Calculated work function, mean nearest-neighbour distance and surface energy of films with (100) faces

The table lists work function, mean nearest-neighbour distance and surface energy for 13 films with (100) faces, calculated with PBEsol in the unnamed code.

```
crystal         crystal structure    film  work function (eV)  mean nearest-neighbour distance (Å)  surface energy (J/m²)
Cu3SbTe4(100)               I-42m  15.1 Å                 4.9                                 2.54                   0.52
InAgSe2(100)               P4/nmm   5.9 Å                 4.8                                 2.67                   0.56
LiSc(100)                  P4/nmm   6.4 Å                 3.0                                 3.00                   0.87
ZrPd7As2(100)              I4/mmm   8.1 Å                 4.6                                 2.53                   1.45
CeGaNi2As(100)               I4mm   6.1 Å                 3.9                                 2.43                   1.61
ThPt2Si2(100)              P4/nmm   8.5 Å                 4.1                                 2.53                   1.66
CoNiIrSi6(100)               Imm2   7.6 Å                 5.0                                 2.32                   1.72
Al4CuIr(100)                 I422   6.0 Å                 4.3                                 2.46                   1.74
Ni2Cu5(100)                  C2/m  12.3 Å                 4.7                                 2.45                   2.10
Al5Cu3Ru2(100)               C2/m   6.1 Å                 4.6                                 2.46                   2.27
W3Si5Ge(100)                 Fmm2   6.8 Å                 4.4                                 2.53                   2.42
Ni5Pd(100)                   C2/m  15.1 Å                 4.7                                 2.42                   2.46
Mg3Zn2O5(100)                C2/m   4.3 Å                 5.2                                 1.89                   2.61
```

The mean nearest-neighbour distance is mostly smaller where the surface energy is higher. Compare W3Si5Ge(100) with CeGaNi2As(100). With 2.42 J/m², W3Si5Ge(100) has the higher surface energy (against 1.61 J/m²), yet its mean nearest-neighbour distance of 2.53 Å is larger than the 2.43 Å of CeGaNi2As(100). The mean nearest-neighbour distance is largest for LiSc(100), at 3.00 Å, and smallest for Mg3Zn2O5(100), at 1.89 Å.